Scope: 10 crystals of three elements. Quantities: bulk modulus and shear modulus. All were calculated with LDA in GPAW 26.7.0.

| crystal | structure | bulk modulus (GPa) | shear modulus (GPa) |
|---|---|---|---|
| V2CO | R-3m | 292 | 136.9 |
| ScAlN2 | R-3m | 248 | 171.7 |
| Al4CoOs3 | Im-3m | 248 | 121.7 |
| ScGaN2 | R-3m | 245 | 133.7 |
| TiBeSi | P6_3/mmc | 152 | 114.3 |
| TiSiSe | P4/nmm | 135 | 98.2 |
| InBP2 | P-4m2 | 107 | 57.7 |
| RbNiF3 | cubic perovskite | 105 | 51.9 |
| Al4AsP3 | Pmm2 | 87 | 45.7 |
| Ga2AsP | P-4m2 | 84 | 48.6 |

The trend is positive. Crystals whose shear modulus is higher usually show a higher bulk modulus. An exception: ScAlN2 has a higher shear modulus than V2CO (171.7 GPa, 136.9 GPa), but a lower bulk modulus (248 GPa, 292 GPa).

The shear modulus ranges from 45.7 GPa for Al4AsP3 to 171.7 GPa for ScAlN2. Grouped by whether they contain phosphorus: mean shear modulus is 50.7 GPa for the 3 that do and 118.3 GPa for those that do not.